Calculated lattice parameter a, effective hole mass and density of crystals of space group Pmm2 that contain phosphorus

Using Quantum ESPRESSO with PBEsol, I obtained lattice parameter a, effective hole mass and density for 11 crystals of space group Pmm2 that contain phosphorus. These are listed in the table.

\begin{tabular}{lrrr}
\hline
crystal & a (Å) & hole mass (mₑ) & density (g/cm³) \\
\hline
Al2Ga4AsP5 & 3.878 & 0.23 & 3.8 \\
AlGa5As3P3 & 3.927 & 0.17 & 4.5 \\
Al3Ga3As2P4 & 3.908 & 0.24 & 3.7 \\
Al4SbAsP2 & 4.022 & 0.36 & 3.3 \\
Al4SbAs2P & 4.062 & 0.35 & 3.6 \\
B3AsP2 & 3.257 & 0.27 & 3.8 \\
AlInAsP & 4.065 & 0.18 & 4.3 \\
AlGa3P3N & 3.672 & 0.22 & 4.1 \\
Al2In4AsP5 & 4.074 & 0.18 & 4.3 \\
Al6Sb5P & 4.267 & 0.28 & 4.0 \\
AlGaAsP & 3.931 & 0.22 & 3.9 \\
\hline
\end{tabular}

On the whole, a larger effective hole mass goes with a lower density in this table. Al6Sb5P and Al2Ga4AsP5 are an exception. Al6Sb5P has the larger effective hole mass (0.28 mₑ against 0.23 mₑ). Yet its density is higher, at 4.0 g/cm³ against 3.8 g/cm³. I find the largest effective hole mass for Al4SbAsP2 (0.36 mₑ) and the smallest for AlGa5As3P3 (0.17 mₑ).